Calculated values of mean nearest-neighbour distance and density of states near the Fermi level are reported here for 15 crystals of space group Amm2. All calculations used PBEsol as implemented in GPAW 26.7.0.

| crystal | mean nearest-neighbour distance (Å) | DOS within 0.2 eV of the Fermi level (states/eV per atom) |
|---|---|---|
| RuWO5 | 1.8758 | 0.25 |
| Al5Ag3 | 2.7798 | 0.34 |
| TaWMo2P4 | 2.4483 | 0.39 |
| CaCdSn2 | 3.0065 | 0.39 |
| Al5Rh | 2.6627 | 0.40 |
| Al3NiCuRu | 2.5196 | 0.41 |
| MnCrC2 | 1.7397 | 0.47 |
| Sc2SiGe | 2.6233 | 0.50 |
| Hf2Ga3Au3 | 2.8192 | 0.51 |
| ZrMoH | 2.0030 | 0.60 |
| TiNbCu4 | 2.5673 | 0.63 |
| VCr3B3C | 1.9348 | 0.66 |
| ScTiPt2 | 2.6442 | 0.77 |
| TiTaNb2Co4 | 2.5267 | 0.93 |
| Co5AuSn2 | 2.5394 | 1.38 |

CaCdSn2 has the largest mean nearest-neighbour distance, at 3.0065 Å. MnCrC2 has the smallest, at 1.7397 Å. Within this set, density of states near the Fermi level does not follow mean nearest-neighbour distance in any clear way. With almost equal mean nearest-neighbour distance values, 2.5673 Å for TiNbCu4 and 2.5394 Å for Co5AuSn2, the two differ clearly in density of states near the Fermi level: 0.63 states/eV per atom against 1.38 states/eV per atom.